### Memo on shear modulus, band gap and longitudinal speed of sound of crystals of space group P-4m2 that contain tin

For 8 crystals of space group P-4m2 that contain tin I calculated the shear modulus, band gap and longitudinal speed of sound with PBEsol in Quantum ESPRESSO. The results are in the table that follows. The mean atomic mass in the table is not a calculated result. It follows directly from the chemical formula.

```
crystal,shear modulus (GPa),mean atomic mass (u),band gap (eV),longitudinal speed of sound (km/s)
Si7Sn,53.5,39.41,0.17,7.2
SiSnC2,122.4,42.70,1.05,7.8
SiGeSn2,32.9,84.53,0.00,4.4
GeSnPb2,16.0,151.44,0.00,2.9
Ge2SnPb,23.3,117.79,0.00,3.5
Ge3Sn,36.1,84.15,0.00,4.4
ZrHfNi2Sn2,81.9,104.09,0.45,5.1
HfSnC2,48.6,80.31,0.52,5.0
```

Sorting the table by longitudinal speed of sound puts most crystals in a similar order by shear modulus, so a higher longitudinal speed of sound usually means a higher shear modulus. I find that Si7Sn and ZrHfNi2Sn2 break the tendency. Si7Sn has the higher longitudinal speed of sound (7.2 km/s to 5.1 km/s), while its shear modulus, 53.5 GPa, is lower than that of ZrHfNi2Sn2, 81.9 GPa. Of all entries, SiSnC2 shows the highest longitudinal speed of sound (7.8 km/s), while GeSnPb2 shows the lowest longitudinal speed of sound (2.9 km/s).